Values of band gap and effective hole mass for crystals of space group P4/mmm

The table lists band gap and effective hole mass for 15 crystals of space group P4/mmm. All values were calculated with mBJ in VASP 6.6.1. Before these calculations, all structures were relaxed with PBEsol.

| crystal | band gap (eV) | hole mass (mₑ) |
|---|---|---|
| CsAgPb2I6 | 2.101 | 0.805 |
| Mg2HfSnO6 | 3.017 | 1.820 |
| Ba3HfSn2O9 | 3.123 | 2.056 |
| Mg6SbPN2 | 1.880 | 0.319 |
| InHF2 | 4.859 | 0.845 |
| SrZrAl2O6 | 2.543 | 0.942 |
| SrLi4Se2I2 | 2.934 | 0.940 |
| Lu8Te3SO8 | 1.507 | 0.467 |
| ScAlN2 | 1.666 | 0.381 |
| CsRbPb2I6 | 1.794 | 0.161 |
| Mg3HfSn2O9 | 2.971 | 1.808 |
| Sc2BiIO4 | 2.955 | 1.528 |
| Al2InF9 | 8.331 | 3.810 |
| CsRbSn2I6 | 0.508 | 0.047 |
| BaZrAl2O6 | 2.487 | 2.474 |

The effective hole mass is largest for Al2InF9 (3.810 mₑ). It is smallest for CsRbSn2I6 (0.047 mₑ). The table shows a tendency. As the effective hole mass grows, the band gap mostly grows as well. The tendency fails for BaZrAl2O6 and InHF2. The effective hole mass is 2.474 mₑ for BaZrAl2O6 and 0.845 mₑ for InHF2. The band gap is 2.487 eV for BaZrAl2O6 and 4.859 eV for InHF2, so that of BaZrAl2O6 is smaller.